The table lists basal-plane product of resistivity and mean free path and lattice parameter a for 14 crystals of space group I4/mmm, calculated with PBE in GPAW 26.7.0.

| crystal | basal-plane product of resistivity and mean free path (×10⁻¹⁶ Ω m²) | a (Å) |
|---|---|---|
| WMo2 | 7.03 | 3.17 |
| TaMo2 | 8.66 | 3.20 |
| LaFe2P2 | 14.81 | 3.83 |
| HfAl3 | 15.03 | 3.95 |
| TaW2 | 9.62 | 3.21 |
| Re2W | 4.65 | 3.14 |
| YAu2 | 17.66 | 3.75 |
| TiAl2W | 15.76 | 3.90 |
| Al3Ni | 7.12 | 3.84 |
| NbPd3 | 11.57 | 3.93 |
| MoSi2 | 60.70 | 3.22 |
| W2Mo | 7.79 | 3.18 |
| LaFe2Si2 | 24.52 | 4.06 |
| NbMo2 | 7.89 | 3.20 |

- Crystals with a larger lattice parameter a tend to have a larger basal-plane product of resistivity and mean free path as well.
- Compared with MoSi2, NbPd3 has a larger lattice parameter a (3.93 Å against 3.22 Å) but a smaller basal-plane product of resistivity and mean free path (11.57 ×10⁻¹⁶ Ω m² against 60.70 ×10⁻¹⁶ Ω m²), contrary to the tendency.
- TaW2 and MoSi2 are nearly matched in lattice parameter a, at 3.21 Å and 3.22 Å. Their basal-plane product of resistivity and mean free path values, 9.62 ×10⁻¹⁶ Ω m² and 60.70 ×10⁻¹⁶ Ω m², are not.